**Effective hole masses of crystals of space group R3**

Using CP2K 2026.2 with PBE, we calculated the effective hole masses of 21 crystals of space group R3. The table summarises these values. We take the crystal structures as relaxed earlier with PBEsol. The mean atomic mass is not a calculated result. It follows directly from the chemical formula.

```
crystal	hole mass (mₑ)	mean atomic mass (u)
MgZn5O6	0.586	37
LiSn2BiO6	1.698	55
LiHf2BiO6	2.255	67
Li4TaNb2BiO12	2.465	40
AlGaIn2S6	0.671	52
YAlGaInO6	1.876	40
AlGaIn2O6	1.900	42
MgZnSn2O6	2.067	42
AlGa4InP6	0.275	51
LaY3O6	1.765	50
Li2BiSbO6	2.188	44
Mg2TiSiO6	1.690	22
BaHfFe2O6	2.254	52
ScAl2GaO6	2.250	26
Al2FeBiO6	1.636	41
ScAl3O6	1.184	22
Lu4ScAl2GaO12	1.847	53
Zn3TeO6	1.921	42
ScGa3O6	1.861	35
Sc2AlGaO6	1.610	28
Sc2GaInO6	1.463	37
```

Knowing the mean atomic mass of a crystal here tells us little about its effective hole mass. The largest effective hole mass in the table belongs to Li4TaNb2BiO12 (2.465 mₑ). The smallest effective hole mass belongs to AlGa4InP6 (0.275 mₑ). For the 5 crystals that contain indium, the mean effective hole mass comes to 1.237 mₑ. The remaining crystals average 1.830 mₑ.